The table below lists 17 crystals that contain bismuth with their density and bulk modulus, all of them calculated with PBEsol in VASP.

```
crystal         structure  density (g/cm³)  bulk modulus (GPa)
Rh2Bi        antifluorite            12.00               155.4
ScGa2BiO6              R3             7.16               153.5
Ni2BiAs             P-6m2            10.15               125.3
Pd2PtBi3             R-3c            12.85               112.0
Lu3NiPt2Bi3          Imm2            12.97               101.0
LiBiO3                R3c             7.53                97.0
ThBi            NiAs type            10.80                72.2
BiF3            ReO3 type             4.79                69.5
Mg2Ag2BiSb          P-4m2             7.04                63.5
AlInBiAs              R3m             5.89                48.6
Ba2Ag2BiAs          P-6m2             7.29                45.1
Mg3Bi2              P-3m1             5.92                40.3
AlIn3Bi4             P3m1             6.89                37.3
BaSrBiCl           P4/mmm             5.29                28.7
Sr2Bi              I4/mmm             5.61                27.3
Na3BiSe4            I-43m             4.80                21.3
KNa2Bi            Heusler             4.05                18.1
```

- There is a tendency here: where the density is higher, the bulk modulus is usually higher too.
- An exception is AlIn3Bi4: its density is higher than that of BiF3 (6.89 g/cm³ against 4.79 g/cm³), yet its bulk modulus is lower (37.3 GPa against 69.5 GPa).
- Another exception shows up when you put ThBi next to ScGa2BiO6. The density of ThBi is higher, 10.80 g/cm³ to 7.16 g/cm³, while its bulk modulus is lower, 72.2 GPa to 153.5 GPa.
- With densities of 7.16 g/cm³ and 7.29 g/cm³, ScGa2BiO6 and Ba2Ag2BiAs are practically level, while their bulk moduli, 153.5 GPa and 45.1 GPa, differ clearly.